## Table of lattice parameters a for crystals of the Cu3Au type

For 7 crystals of the Cu3Au type, the table gives the lattice parameters a as calculated with CHGNet 0.3.0. The calculations were run in the chgnet package. The mean atomic mass is taken from the formula of each crystal and does not come from the calculations.

| crystal | a (Å) | mean atomic mass (u) |
|---|---|---|
| LaPb3 | 4.981 | 190 |
| Tb3Al | 4.786 | 126 |
| GdSn3 | 4.718 | 128 |
| Ni3Sn | 3.729 | 74 |
| Ni3Pt | 3.647 | 93 |
| Ni3Ge | 3.568 | 62 |
| Ni3Si | 3.496 | 51 |

At 4.981 Å, the lattice parameter a of LaPb3 is the largest in this set, while Ni3Si has the smallest lattice parameter a, 3.496 Å. The mean atomic mass mostly follows the lattice parameter a, so that a larger lattice parameter a tends to come with a higher mean atomic mass. GdSn3 and Tb3Al are one counterexample. The lattice parameter a of Tb3Al (4.786 Å) is larger than that of GdSn3 (4.718 Å), but the mean atomic mass of Tb3Al (126 u) is lower than that of GdSn3 (128 u). If only the 4 crystals that contain nickel are considered, the mean lattice parameter a is 3.610 Å. The remaining crystals give a mean of 4.828 Å. The lattice parameter a increases at each step of the series Ni3Si 3.496 Å, Ni3Ge 3.568 Å, Ni3Sn 3.729 Å. In this series, one element moves down a group while the rest stay the same.